In the table that follows, 6 crystals that contain ruthenium are listed together with their Fermi velocity and net spin moment per atom, as calculated with TPSS in VASP. All calculations were performed on structures that had been relaxed with PBE beforehand.

| crystal | structure | mean Fermi velocity (×10⁵ m/s) | net moment per atom (μB) |
|---|---|---|---|
| AlCoRuSn | P4mm | 5.239 | 0.11 |
| CoIr2Ru | C2/m | 4.246 | 0.35 |
| Co2RuSi | Heusler | 3.484 | 1.04 |
| AlCdCoRu | P4mm | 2.980 | 0.32 |
| Fe2NiRu | P4/mmm | 1.943 | 1.76 |
| Co2RhRu | Cm | 2.735 | 0.83 |

Crystals with a higher Fermi velocity tend to have a smaller net spin moment per atom. An exception is provided by CoIr2Ru and AlCdCoRu. The Fermi velocity is higher for CoIr2Ru, at 4.246 ×10⁵ m/s compared with 2.980 ×10⁵ m/s, yet the net spin moment per atom of CoIr2Ru is larger, at 0.35 μB compared with 0.32 μB. The largest net spin moment per atom in the table is found for Fe2NiRu (1.76 μB), and the smallest net spin moment per atom for AlCoRuSn (0.11 μB).